Listed here are 13 films that contain magnesium with their minimum direct gap, electron affinity and ionisation energy. All values were calculated with PBEsol in VASP.

| crystal | crystal structure | film | minimum direct gap (eV) | electron affinity (eV) | ionisation energy (eV) |
|---|---|---|---|---|---|
| MgGeN2(100) | Pna2_1 | 8.3 Å | 1.423 | 3.5 | 4.91 |
| Mg2TeS(11-20) | P3m1 | 4.3 Å | 2.600 | 3.2 | 5.78 |
| Cs2MgCdBr6(10-10) | P-3m1 | 6.6 Å | 3.517 | 2.3 | 5.80 |
| MgZn3O4(100) | Imm2 | 5.2 Å | 1.323 | 4.1 | 5.39 |
| Mg2AsCl(11-20) | R3m | 6.5 Å | 0.640 | 4.0 | 4.63 |
| MgZn2Hg2Te5(100) | I-4m2 | 6.7 Å | 0.912 | 4.0 | 4.93 |
| CaMgSi(010) | – | 9 Å, Mg at the surface | 0.368 | 3.0 | 3.35 |
| MgZn2N2(10-11) | P-3m1 | 7.7 Å | 0.427 | 3.6 | 4.07 |
| MgCdS2(11-20) | R3m | 8.1 Å | 2.391 | 3.9 | 6.30 |
| Mg2OsH6(111) | Fm-3m | 15.3 Å | 3.214 | 2.0 | 5.20 |
| MgCd3Te4(11-20) | R3m | 11.5 Å | 1.530 | 3.8 | 5.38 |
| MgZn2CdS4(11-20) | P3m1 | 3.9 Å | 2.913 | 3.4 | 6.31 |
| CaMgTe2(11-20) | P3m1 | 9.5 Å | 2.535 | 3.0 | 5.48 |

The minimum direct gap ranges from 0.368 eV for CaMgSi(010) to 3.517 eV for Cs2MgCdBr6(10-10). Where the minimum direct gap is larger, the ionisation energy is in most cases higher too. Compared with MgCdS2(11-20), Mg2OsH6(111) has the larger minimum direct gap (3.214 eV against 2.391 eV), but its ionisation energy, 5.20 eV, is lower than the 6.30 eV of MgCdS2(11-20). An exception of the same kind is Cs2MgCdBr6(10-10) compared with MgZn2CdS4(11-20). Here Cs2MgCdBr6(10-10) has the larger minimum direct gap (3.517 eV against 2.913 eV for MgZn2CdS4(11-20)), and its ionisation energy is nevertheless lower (5.80 eV against 6.31 eV). Split by whether they contain cadmium, the crystals give mean values of minimum direct gap of 2.588 eV for the 4 that do and 1.494 eV for those that do not.